For 9 crystals that contain bismuth, I calculated mean nearest-neighbour distance and density with SevenNet-0 in SevenNet 0.13.0, and the table collects them. Mean atomic mass in the table comes from the formula, not from the calculations.

| crystal | structure | mean nearest-neighbour distance (Å) | density (g/cm³) | mean atomic mass (u) |
|---|---|---|---|---|
| Pt3Bi2Se2 | I2_13 | 2.5729 | 11.94 | 165.9 |
| RhBi2 | P2_1/c | 2.7356 | 11.32 | 173.6 |
| Fe4BiP | P4mm | 2.3781 | 9.25 | 77.2 |
| NaHf2BiO6 | P4mm | 2.1122 | 7.95 | 68.5 |
| La5Bi3 | P6_3/mcm | 3.3145 | 7.93 | 165.2 |
| BiSbO4 | C2/c | 2.0407 | 7.79 | 65.8 |
| RbBiF4 | R-3m | 2.4198 | 5.43 | 61.7 |
| V4AgBiO12 | P-1 | 1.8096 | 4.24 | 39.6 |
| NaLiBi2F12 | R-3m | 2.0578 | 3.76 | 42.2 |

For V4AgBiO12 the mean nearest-neighbour distance is 1.8096 Å, the smallest in the set, whereas La5Bi3 reaches 3.3145 Å, the largest. By and large, the mean atomic mass is higher for crystals whose mean nearest-neighbour distance is larger. An exception shows up with RbBiF4, whose mean nearest-neighbour distance of 2.4198 Å is larger than that of NaHf2BiO6 (2.1122 Å). Its mean atomic mass, 61.7 u, is nonetheless lower than the 68.5 u of NaHf2BiO6.